Below are the elastic constant C11, mean nearest-neighbour distance and elastic constant C13 of 7 crystals of space group R-3m. They come from PBE+D3(BJ) calculations in VASP 6.6.1. Unlike the other columns, the mean atomic mass needs no calculation. The formula gives it.

```json
[
  {"crystal": "NiO2", "C11 (GPa)": 297.5, "mean nearest-neighbour distance (Å)": 1.880, "C13 (GPa)": 9.99, "mean atomic mass (u)": 30.23},
  {"crystal": "Sc2Se3", "C11 (GPa)": 102.5, "mean nearest-neighbour distance (Å)": 2.641, "C13 (GPa)": 15.59, "mean atomic mass (u)": 65.37},
  {"crystal": "InP", "C11 (GPa)": 101.5, "mean nearest-neighbour distance (Å)": 2.389, "C13 (GPa)": 27.03, "mean atomic mass (u)": 72.90},
  {"crystal": "Bi2Te2S", "C11 (GPa)": 82.5, "mean nearest-neighbour distance (Å)": 3.010, "C13 (GPa)": 24.66, "mean atomic mass (u)": 141.04},
  {"crystal": "CdCl2", "C11 (GPa)": 54.6, "mean nearest-neighbour distance (Å)": 2.655, "C13 (GPa)": 11.41, "mean atomic mass (u)": 61.10},
  {"crystal": "CdBr2", "C11 (GPa)": 47.8, "mean nearest-neighbour distance (Å)": 2.798, "C13 (GPa)": 9.75, "mean atomic mass (u)": 90.74},
  {"crystal": "CdI2", "C11 (GPa)": 42.6, "mean nearest-neighbour distance (Å)": 3.001, "C13 (GPa)": 8.58, "mean atomic mass (u)": 122.07}
]
```

A trend links the two properties. When the mean nearest-neighbour distance is larger, the elastic constant C11 is usually lower. Compare Bi2Te2S with CdBr2. The mean nearest-neighbour distance of Bi2Te2S is larger, at 3.010 Å against 2.798 Å. But its elastic constant C11 is higher, at 82.5 GPa against 47.8 GPa.